Computed values of density and mean nearest-neighbour distance in crystals of three elements

MACE was used with MACE-MPA-0 to calculate density and mean nearest-neighbour distance. The calculations cover 7 crystals of three elements. The table below gives the results. Mean atomic masses are taken from the chemical formulas. They are not outputs of the calculations.

| crystal | structure | mean atomic mass (u) | density (g/cm³) | mean nearest-neighbour distance (Å) |
|---|---|---|---|---|
| Si4SnC3 | Cm | 33.39 | 3.9 | 1.9598 |
| GaI3O9 | P6_3 | 45.72 | 4.9 | 1.8492 |
| In4As3N | R3m | 87.26 | 5.6 | 2.4848 |
| W2TeO9 | Cmmm | 53.27 | 5.7 | 1.9269 |
| Sr2WO5 | Pnma | 54.88 | 6.3 | 2.0693 |
| Cr2NiTe4 | C2/m | 96.16 | 6.9 | 2.6954 |
| Fe3NiB4 | Pmn2_1 | 33.68 | 7.1 | 1.9519 |

The mean nearest-neighbour distance ranges from 1.8492 Å for GaI3O9 to 2.6954 Å for Cr2NiTe4. Sorting by mean atomic mass gives a rough picture of the mean nearest-neighbour distance. Crystals with a higher mean atomic mass mostly also have a larger mean nearest-neighbour distance. Compare GaI3O9 with Si4SnC3. The mean atomic mass is 45.72 u for GaI3O9 and 33.39 u for Si4SnC3, so it is higher for GaI3O9. The mean nearest-neighbour distance is 1.8492 Å for GaI3O9 and 1.9598 Å for Si4SnC3, which is smaller for GaI3O9.